**Calculated maximum shift of a host atom and defect formation energy for point defects in crystals that contain indium**

The table lists maximum shift of a host atom and defect formation energy for 12 point defects in crystals that contain indium. I calculated every value with SevenNet-0+D3(BJ), running SevenNet 0.13.0.

| crystal | crystal structure | defect | max. shift of a host atom (Å) | defect formation energy (eV) |
|---|---|---|---|---|
| YSc2InO6 | R3 | In interstitial, cell of 41 atoms | 1.5 | 5.04 |
| Ga2In2SeS3 | P3m1 | Ga vacancy (site 1 of 2), +1.5% biaxial strain in the (0001) plane, cell of 31 atoms | 1.3 | 2.41 |
| Al2Ga4InP7 | R3m | P vacancy (site 1 of 7), cell of 41 atoms | 1.2 | 2.02 |
| AlIn3N4 | Pm | Ar interstitial, cell of 33 atoms | 1.1 | 2.64 |
| Ga2InN3 | P-3m1 | O interstitial, cell of 25 atoms | 0.7 | 0.71 |
| GaIn2N3 | P3m1 | H interstitial, cell of 37 atoms | 0.6 | 0.22 |
| InTe | P-6m2 | Cu interstitial, cell of 33 atoms | 0.3 | 0.75 |
| AlInO3 | R32 | Al vacancy, cell of 39 atoms | 0.3 | 11.35 |
| Al4GaInAs2P4 | C2 | Ga interstitial, cell of 49 atoms | 0.2 | 1.92 |
| AlInHgTe4 | I-4 | Al-on-In antisite, cell of 35 atoms | 0.2 | -0.22 |
| AlGaIn2AsP3 | Amm2 | Al-on-In antisite, cell of 32 atoms | 0.2 | -0.76 |
| GaInSeS | P-3m1 | In-on-Ga antisite, cell of 32 atoms | 0.2 | 0.05 |

Where the maximum shift of a host atom is larger, the defect formation energy tends to be higher too. The P vacancy in Al2Ga4InP7 doesn't follow this. Its maximum shift of a host atom is larger than that of the Al vacancy in AlInO3 (1.2 Å against 0.3 Å), yet its defect formation energy, 2.02 eV, is lower than the 11.35 eV of the Al vacancy in AlInO3. Likewise, the H interstitial in GaIn2N3 has a larger maximum shift of a host atom than the Ga interstitial in Al4GaInAs2P4, 0.6 Å against 0.2 Å, but a lower defect formation energy, 0.22 eV against 1.92 eV. For the defects, I assumed neutral charge, with energies given for exchange of atoms with the pure elements.